Calculated work function and density of states near the Fermi level for films with (010) faces

This table holds calculated work function and density of states near the Fermi level for 10 films with (010) faces. The method was optB86b-vdW, and the program was VASP 6.6.1. The structures used here had been relaxed with PBEsol.

\begin{tabular}{lrrrr}
\hline
crystal & crystal structure & film & work function (eV) & DOS within 0.2 eV of the Fermi level (states/eV per atom) \\
\hline
NiSi2P3(010) & Imm2 & 11.1 Å & 5.7 & 0.43 \\
CuAsS(010) & Pnma & 7.5 Å & 5.2 & 0.30 \\
PdPtSi2(010) & Pmc2\_1 & 18.0 Å & 4.9 & 0.42 \\
NiPdSi2(010) & Pmn2\_1 & 21.5 Å & 4.9 & 0.35 \\
VNi2(010) & Immm & 8.8 Å & 4.7 & 1.27 \\
Nb2GeS(010) & Imm2 & 6.9 Å & 4.6 & 0.50 \\
TaWSi4(010) & Cmmm & 16.0 Å & 4.4 & 0.36 \\
Zr2SiC(010) & Pmc2\_1 & 15.1 Å & 4.1 & 0.40 \\
HfTiSi2(010) & P2\_1/m & 7.4 Å & 4.0 & 0.61 \\
Na3C2O4(010) & – & 8 Å, C at the surface & 3.3 & 0.37 \\
\hline
\end{tabular}

Density of states near the Fermi level ranges from 0.30 states/eV per atom for CuAsS(010) to 1.27 states/eV per atom for VNi2(010). Density of states near the Fermi level and work function show no clear relation in this table.